**Distance to the site's neighbours, maximum gap near the Fermi level and change in volume per atom of silicon-doped crystals**

VASP 6.6.1 calculations at the LDA level gave the distance to the site's neighbours, maximum gap near the Fermi level and change in volume per atom of the 11 silicon-doped crystals listed here.

```
crystal    crystal structure                      defect  mean distance to neighbours (Å)  max. gap near the Fermi level (eV)  change in volume (%)
ScAl2GaO6                 R3  Si-doped, cell of 40 atoms                           1.8416                                4.65                -0.691
C                    diamond  Si-doped, cell of 54 atoms                           1.7191                                3.80                 3.015
GaIn3O6                   R3  Si-doped, cell of 40 atoms                           1.8366                                1.42                -0.508
Ga4AsP3                P-4m2  Si-doped, cell of 32 atoms                           2.2701                                0.93                -0.594
Ga2InN3                 P3m1  Si-doped, cell of 24 atoms                           1.7993                                0.63                -0.905
InP              zinc blende  Si-doped, cell of 32 atoms                           2.2950                                0.61                -1.323
B3SbAs2                 P3m1  Si-doped, cell of 24 atoms                           2.0483                                0.61                -0.671
Ga6As5P                 P3m1  Si-doped, cell of 36 atoms                           2.3493                                0.47                 0.234
Ga3As2P                 P3m1  Si-doped, cell of 36 atoms                           2.3493                                0.47                -0.316
Al5GaSb6                P3m1  Si-doped, cell of 36 atoms                           2.6336                                0.46                 0.117
Al3SbAsP                P3m1  Si-doped, cell of 24 atoms                           2.4106                                0.44                 0.499
```

Maximum gap near the Fermi level and distance to the site's neighbours mostly move in opposite directions here. Si-doped ScAl2GaO6 runs against this: its maximum gap near the Fermi level is larger than that of Si-doped Ga2InN3 (4.65 eV against 0.63 eV), but its distance to the site's neighbours is larger (1.8416 Å against 1.7993 Å).